## Maximum gap near the Fermi level, maximum shift of a host atom and defect formation energy of point defects in crystals that contain gallium

All of the numbers in the following table come from calculations with PBE, run in the unnamed plane-wave code. They give the maximum gap near the Fermi level, maximum shift of a host atom and defect formation energy of 15 point defects in crystals that contain gallium.

```
crystal    crystal structure                                             defect  max. gap near the Fermi level (eV)  max. shift of a host atom (Å)  defect formation energy (eV)
ScGaIn2O6                 R3  Ga-on-In antisite (site 2 of 2), cell of 40 atoms                                 2.2                           0.16                         -0.32
Ga4P3N                 P-4m2                  P-on-N antisite, cell of 32 atoms                                 0.6                           0.26                         -0.98
Ga5InN6                 P3m1          N vacancy (site 5 of 6), cell of 47 atoms                                 1.0                           0.11                          2.99
AlGaIn2O6              P-6m2                       In vacancy, cell of 39 atoms                                 1.6                           0.18                          8.38
GaAlAs2                P-4m2                Al-on-Ga antisite, cell of 32 atoms                                 1.0                           0.01                         -0.29
GaAlP2                 P-4m2                Ga-on-Al antisite, cell of 32 atoms                                 1.7                           0.00                          0.40
Al3Ga5N8                P3m1  Al-on-Ga antisite (site 5 of 5), cell of 48 atoms                                 2.3                           0.06                         -1.87
AlGaIn2N4                I-4                  Ga interstitial, cell of 33 atoms                                 0.6                           0.66                          6.31
GaBO3                   R-3c                 Ga-on-B antisite, cell of 40 atoms                                 3.6                           0.29                          3.29
Sc3GaO6                  R-3                Sc-on-Ga antisite, cell of 40 atoms                                 4.1                           0.07                         -4.37
GaAlN2                    Cm                  Ga interstitial, cell of 49 atoms                                 1.2                           0.88                          8.75
Ga3InO6                   R3          O vacancy (site 2 of 2), cell of 39 atoms                                 1.5                           0.50                          3.74
GaBiO3                   R3c                        O vacancy, cell of 29 atoms                                 1.8                           0.61                          3.74
GaB5As6                   Cm          B vacancy (site 3 of 5), cell of 35 atoms                                 0.3                           0.39                          0.88
Ga3AsP2                 P3m1   As-on-P antisite (site 2 of 2), cell of 24 atoms                                 0.9                           0.07                          0.18
```

As a rule of thumb for this table, a larger maximum shift of a host atom mostly comes with a higher defect formation energy, even if not every pair of crystals follows it. An exception can be found in the P-on-N antisite in Ga4P3N and the Ga-on-Al antisite in GaAlP2. With 0.26 Å, the P-on-N antisite in Ga4P3N has a larger maximum shift of a host atom than the Ga-on-Al antisite in GaAlP2 with 0.00 Å, yet its defect formation energy (-0.98 eV) is lower than the defect formation energy of the Ga-on-Al antisite in GaAlP2 (0.40 eV). Of all the crystals listed, the Ga interstitial in GaAlN2 has the highest defect formation energy (8.75 eV) and the Sc-on-Ga antisite in Sc3GaO6 the lowest (-4.37 eV). The defects considered are neutral, and each energy is given for atoms that are exchanged with the pure elements.